## Computed density of states near the Fermi level and work function of films with (110) faces

Here are 13 films with (110) faces with their density of states near the Fermi level and work function, calculated with MS2 using GPAW. Before these calculations, I relaxed the structures with PBEsol.

| crystal | crystal structure | film | DOS within 0.2 eV of the Fermi level (states/eV per atom) | work function (eV) |
|---|---|---|---|---|
| Al3Pt2Ir5(110) | – | 11 Å, Pt at the surface | 0.53 | 5.69 |
| AlIr(110) | – | 11 Å, Al at the surface | 0.32 | 5.15 |
| AlCu2Ir(110) | – | 8 Å, Ir at the surface | 0.50 | 5.03 |
| AlGaIrRu(110) | P4mm | 8.5 Å | 0.66 | 4.91 |
| Ta(110) | bcc | 7.0 Å | 1.26 | 4.87 |
| W5Mo2(110) | C2/m | 12.9 Å | 0.67 | 4.59 |
| HfRu(110) | – | 9 Å, Hf at the surface | 0.58 | 4.49 |
| TiPdSi2(110) | Pmc2_1 | 8.8 Å | 0.51 | 4.47 |
| Al2Cu(110) | Pmmm | 8.7 Å | 0.41 | 4.28 |
| CuSn4(110) | Ccce | 11.1 Å | 0.46 | 4.23 |
| TaTe3Se(110) | – | 9 Å, Se at the surface | 0.42 | 4.21 |
| Zr2Cu(110) | I4/mmm | 4.5 Å | 1.51 | 3.96 |
| Li3Al2Ga2In(110) | – | 9 Å, In at the surface | 0.22 | 3.89 |

As far as this table goes, knowing the work function tells you little about the density of states near the Fermi level. The 4 crystals that contain iridium have a mean work function of 5.20 eV, and the others one of 4.33 eV.